Surface energy and mean nearest-neighbour distance in a set of films with (001) faces

The values in the following table are surface energy and mean nearest-neighbour distance for 12 films with (001) faces, all computed with LDA in Quantum ESPRESSO.

| crystal | crystal structure | film | surface energy (J/m²) | mean nearest-neighbour distance (Å) |
|---|---|---|---|---|
| ReW2(001) | Fmmm | 19.8 Å | 3.73 | 2.66 |
| TiSi(001) | Pnma | 4.9 Å | 2.79 | 2.43 |
| TiO2(001) | P4_2/mnm | 7.3 Å | 2.06 | 1.85 |
| AgTcO4(001) | I4_1/a | 11.1 Å | 0.40 | 1.84 |
| NaF(001) | rock salt | 4.5 Å | 0.40 | 2.24 |
| PdSi(001) | Pnma | 9.1 Å | 1.91 | 2.40 |
| LiF(001) | rock salt | 17.6 Å | 0.49 | 1.94 |
| ZrO2(001) | P2_1/c | 10.3 Å | 1.80 | 2.01 |
| PdSe2(001) | Pa-3 | 6.1 Å | 0.43 | 2.45 |
| TiSi2(001) | Cmcm | 8.8 Å | 1.96 | 2.44 |
| GaInBi2(001) | P-4m2 | 9.5 Å | 0.36 | 2.94 |
| SiO2(001) | P4_12_12 | 8.6 Å | 2.29 | 1.58 |

The largest mean nearest-neighbour distance in the table belongs to GaInBi2(001) (2.94 Å), the smallest to SiO2(001) (1.58 Å). Across these crystals, the surface energy does not follow the mean nearest-neighbour distance in any obvious way. The mean nearest-neighbour distance hardly separates TiO2(001) (1.85 Å) from AgTcO4(001) (1.84 Å), while the surface energy does: 2.06 J/m² compared with 0.40 J/m².